This brief covers 8 point defects in crystals that contain zinc. For each, it gives change in volume per atom and maximum gap near the Fermi level. The values come from r2SCAN0 calculations run in the unnamed code.

<table>
<tr><th>crystal</th><th>crystal structure</th><th>defect</th><th>change in volume (%)</th><th>max. gap near the Fermi level (eV)</th></tr>
<tr><td>ZnS</td><td>P6_3mc</td><td>Hg-doped, cell of 32 atoms</td><td>1.70</td><td>4.05</td></tr>
<tr><td>ZnCdSi2As4</td><td>I-4</td><td>Hg-doped, cell of 64 atoms</td><td>0.63</td><td>2.64</td></tr>
<tr><td>ZnGeAs2</td><td>I-42d</td><td>Nb-doped, cell of 40 atoms</td><td>0.82</td><td>2.01</td></tr>
<tr><td>ZnCu2SiTe4</td><td>I-42m</td><td>Hg-doped, cell of 32 atoms</td><td>1.22</td><td>1.80</td></tr>
<tr><td>ZnGa2O4</td><td>spinel</td><td>Cd-doped, cell of 56 atoms</td><td>1.31</td><td>5.56</td></tr>
<tr><td>ZnTe</td><td>P6_422</td><td>Cd-doped, cell of 24 atoms</td><td>1.61</td><td>2.29</td></tr>
<tr><td>Cu2ZnSnS4</td><td>I-4</td><td>Ti-doped, cell of 40 atoms</td><td>0.59</td><td>1.35</td></tr>
<tr><td>InGaZnO4</td><td>R3m</td><td>Cr-doped, cell of 28 atoms</td><td>-2.31</td><td>4.44</td></tr>
</table>

No crystal here exceeds Hg-doped ZnS in change in volume per atom, at 1.70 %. None falls below Cr-doped InGaZnO4, at -2.31 %. The change in volume per atom and the maximum gap near the Fermi level show no clear relation in this table.